# Crystals of space group P-3m1: computed maximum atomic spin moment and density of states near the Fermi level

Calculations with PBE, carried out in FLEUR, give the maximum atomic spin moment and density of states near the Fermi level of the 15 crystals of space group P-3m1 listed below. Structural relaxation had already been done with PBEsol, and the calculations use those structures. Unlike the other columns, the mean atomic mass is not calculated but follows directly from the formula.

<table>
<tr><th>crystal</th><th>mean atomic mass (u)</th><th>max. spin moment of an atom (μB)</th><th>DOS within 0.2 eV of the Fermi level (states/eV per atom)</th></tr>
<tr><td>MnHgTe2</td><td>127.68</td><td>2.727</td><td>0.493</td></tr>
<tr><td>MnCdTe2</td><td>105.64</td><td>4.121</td><td>0.406</td></tr>
<tr><td>ZrCrSb2</td><td>96.69</td><td>2.779</td><td>0.621</td></tr>
<tr><td>MnZnTe2</td><td>93.88</td><td>4.025</td><td>0.520</td></tr>
<tr><td>CrFeSb2</td><td>87.84</td><td>2.624</td><td>0.770</td></tr>
<tr><td>CoPd</td><td>82.68</td><td>1.873</td><td>0.803</td></tr>
<tr><td>ScMn2Sb2</td><td>79.67</td><td>3.368</td><td>0.769</td></tr>
<tr><td>Dy2O3</td><td>74.60</td><td>4.877</td><td>4.916</td></tr>
<tr><td>ErAl2Ge2</td><td>73.30</td><td>2.377</td><td>3.405</td></tr>
<tr><td>Eu2O3</td><td>70.38</td><td>6.102</td><td>1.531</td></tr>
<tr><td>SrMn2As2</td><td>69.47</td><td>3.361</td><td>0.354</td></tr>
<tr><td>Nd2O3</td><td>67.30</td><td>2.987</td><td>4.385</td></tr>
<tr><td>CrNiSe2</td><td>67.16</td><td>2.688</td><td>0.596</td></tr>
<tr><td>CrFeSe2</td><td>66.45</td><td>2.821</td><td>0.559</td></tr>
<tr><td>MnCrSe2</td><td>66.22</td><td>3.762</td><td>0.540</td></tr>
</table>

Within this set, the maximum atomic spin moment and the density of states near the Fermi level do not follow each other in any clear way. Eu2O3 has the largest maximum atomic spin moment in the table, 6.102 μB, and CoPd the smallest maximum atomic spin moment, 1.873 μB. No single direction holds for the maximum atomic spin moment along MnZnTe2 4.025 μB, MnCdTe2 4.121 μB, MnHgTe2 2.727 μB, although only one element changes down its group.